Computed work function and density of states near the Fermi level for films that contain titanium

For 18 films that contain titanium, the work function and density of states near the Fermi level were calculated with rev-vdW-DF2 in VASP and are given below. Geometries were taken from a prior relaxation with PBEsol.

```
crystal           crystal structure                    film  work function (eV)  DOS within 0.2 eV of the Fermi level (states/eV per atom)
Ti4CO(110)                        –  7 Å, Ti at the surface                3.54                                                      1.238
TiN(110)                  rock salt                   6.0 Å                3.57                                                      0.543
TiCuO2(11-20)                  R-3m                   8.7 Å                3.60                                                      0.523
TiNb(100)                      Cmmm                   6.4 Å                3.77                                                      1.398
Ti8Mn4C3O3(110)                   –  7 Å, Mn at the surface                3.86                                                      0.816
ZrTiSi2(100)                 Pmn2_1                   7.4 Å                3.97                                                      0.620
TiNbSi2(010)                   Immm                   8.9 Å                4.06                                                      0.646
TiSe(10-10)               NiAs type                  11.6 Å                4.15                                                      0.942
TiGe2(100)                     Fddd                   6.2 Å                4.24                                                      0.878
TiSi(001)                      Pnma                   7.4 Å                4.29                                                      1.055
TiTaC2(11-20)                  R-3m                   9.3 Å                4.29                                                      0.379
TiGaSb(100)                    Fdd2                   6.6 Å                4.32                                                      0.897
TiNbSi4(110)                   F222                   8.3 Å                4.44                                                      0.481
HfTiC2(110)                  P4/mmm                  11.2 Å                4.49                                                      0.193
Ti2W3(100)                     C2/m                  19.3 Å                4.58                                                      1.124
TiRh2W(110)                  P4/mmm                   5.9 Å                4.62                                                      0.975
TiPdSi2(010)                 P2_1/m                   7.0 Å                4.69                                                      0.609
Zr3Ti2B10(11-20)                  –  8 Å, Ti at the surface                4.81                                                      0.482
```

Sorting by density of states near the Fermi level leaves the work function without a recognizable pattern. Averaged over the 3 crystals that contain oxygen, the work function is 3.67 eV, against 4.29 eV for the rest. The largest work function belongs to Zr3Ti2B10(11-20) and the smallest work function to Ti4CO(110).